# Densities of states near the Fermi level of crystals of four elements

I used SIESTA 5.4.2 with PBE to calculate the densities of states near the Fermi level of 20 crystals of four elements, and the table lists the results. I took the structures from an earlier relaxation with PBEsol. The column of mean atomic masses is derived from the formulas alone.

| crystal | DOS within 0.2 eV of the Fermi level (states/eV per atom) | mean atomic mass (u) |
|---|---|---|
| ZrHfRu2Sb2 (R3m) | 1.29 | 119 |
| Fe5Co2Ni2Pt (P4/mmm) | 1.09 | 71 |
| Nb3Co3SiGe2 (P-6) | 0.86 | 70 |
| MnAl2Pt4Ir (R-3m) | 0.57 | 135 |
| Ti3V2CN4 (R3m) | 0.48 | 31 |
| TiMo3CN (Imm2) | 0.48 | 60 |
| Al4CoNi2Cu (Pmmm) | 0.46 | 43 |
| Ta2W2MoN5 (C2) | 0.41 | 90 |
| ZrTiNbN3 (P3m1) | 0.39 | 46 |
| Ba2TiRuO6 (P4/mmm) | 0.38 | 52 |
| LaScTi2O6 (Cm) | 0.37 | 38 |
| CoPt3SiGe3 (Pm) | 0.32 | 111 |
| HfNiSiGe (Pmn2_1) | 0.31 | 84 |
| HfNb2CN2 (Imm2) | 0.31 | 67 |
| Hf2TiNb2C5 (R3m) | 0.29 | 65 |
| PdPtSiGe (Pmn2_1) | 0.26 | 101 |
| Zr2HfCN2 (I4mm) | 0.24 | 67 |
| Sr2HfNbO6 (P4/mmm) | 0.23 | 54 |
| Ca2Sn2Te3Se3 (Cm) | 0.19 | 94 |
| Zn5TeSe2S2 (I4mm) | 0.10 | 68 |

The density of states near the Fermi level ranges from 0.10 states/eV per atom for Zn5TeSe2S2 to 1.29 states/eV per atom for ZrHfRu2Sb2. Across this set, the density of states near the Fermi level gives no reliable indication of the mean atomic mass. Crystals that contain cobalt, of which there are 4, average 0.68 states/eV per atom in density of states near the Fermi level, while the others average 0.39 states/eV per atom.

Not all of these crystals are necessarily possible to make, and calculations of this kind do not settle the question. Some exist only on paper.